Computed minimum optical phonon frequency, maximum zone-centre phonon frequency without LO shift and density of selected crystals that contain oxygen

The data set contains 12 crystals that contain oxygen. For each, the minimum optical phonon frequency, maximum zone-centre phonon frequency without LO shift and density were calculated with r2SCAN, using the unnamed code.

```
crystal                    min. optical phonon at Γ (cm⁻¹)  max. phonon at Γ, no LO shift (cm⁻¹)  density (g/cm³)
TiBiO3 (cubic perovskite)                          -100.69                                 527.2              8.3
BaAg2O2 (I4_1/amd)                                   33.70                                 518.5              6.9
BaSrHfSnO6 (Pmmm)                                   -46.29                                 794.6              7.3
BaCaZr2O6 (Fm-3m)                                  -191.44                                 843.6              5.3
CO2 (P2_1/c)                                       -213.76                                1422.0              3.3
ZnGeO3 (R3c)                                        125.85                                 750.9              6.5
LiGeBO4 (I-4)                                       241.92                                 924.1              3.7
Ba3HfSn2O9 (P-3m1)                                   98.87                                 782.8              7.6
ScAlIn2O4 (P-3m1)                                    44.59                                 644.3              5.8
SnPb3O (Pm-3m)                                      -60.62                                  69.2              9.8
TiZnO3 (Pna2_1)                                      90.38                                 777.1              5.4
Ba2PbO4 (I4/mmm)                                     72.08                                 557.4              7.3
```

Across the table, the density mostly falls as the maximum zone-centre phonon frequency without LO shift rises, though not in every case. One case that departs from this is BaSrHfSnO6, whose maximum zone-centre phonon frequency without LO shift of 794.6 cm⁻¹ exceeds the 644.3 cm⁻¹ of ScAlIn2O4, while its density of 7.3 g/cm³ is higher than the 5.8 g/cm³ of ScAlIn2O4.

A second departure from the tendency appears in the comparison of Ba3HfSn2O9 with BaAg2O2. Here Ba3HfSn2O9 has the higher maximum zone-centre phonon frequency without LO shift (782.8 cm⁻¹ versus 518.5 cm⁻¹), whereas its density, 7.6 g/cm³, is higher than the 6.9 g/cm³ computed for BaAg2O2. Of the crystals listed, SnPb3O has the highest density (9.8 g/cm³) and CO2 the lowest (3.3 g/cm³).

Negative entries in the phonon frequency table stand for imaginary frequencies. Where these occur, the structure is not stable in this form.